**Table of surface energy and ionisation energy for films with (100) faces that contain phosphorus**

Below are 13 films with (100) faces that contain phosphorus. The surface energy and ionisation energy in the table come from PBEsol calculations run in Quantum ESPRESSO.

| crystal | crystal structure | film | surface energy (J/m²) | ionisation energy (eV) |
|---|---|---|---|---|
| Ga5P4N(100) | Imm2 | 3.7 Å | 0.652 | 5.81 |
| AlGa4P5(100) | I-4m2 | 3.9 Å | 0.727 | 5.69 |
| Al2Ga2InP5(100) | I-4m2 | 3.9 Å | 0.710 | 5.50 |
| AlGa4As4P(100) | Imm2 | 4.0 Å | 0.616 | 5.37 |
| In5Sb3P2(100) | Imm2 | 4.4 Å | 0.415 | 5.01 |
| AlGa2P2N(100) | Imm2 | 5.4 Å | 1.107 | 5.00 |
| Ga5As2P3(100) | C2 | 8.7 Å | 1.115 | 4.92 |
| Al5As4P(100) | I-4 | 17.8 Å | 1.388 | 4.84 |
| In5AsP2N2(100) | I-4m2 | 5.9 Å | 0.762 | 4.74 |
| GaRu2P(100) | P2_1 | 4.7 Å | 2.167 | 4.73 |
| ZnPbPF(100) | P4/nmm | 7.9 Å | 0.515 | 4.70 |
| Hf4P4C(100) | I4/mmm | 9.1 Å | 0.890 | 4.51 |
| NaLaCd4P4(100) | P2/m | 14.0 Å | 0.536 | 4.33 |

Of all entries, GaRu2P(100) has the highest surface energy (2.167 J/m²), while the surface energy of In5Sb3P2(100) is lowest (0.415 J/m²). I could not find a consistent link between the surface energy and the ionisation energy in these data.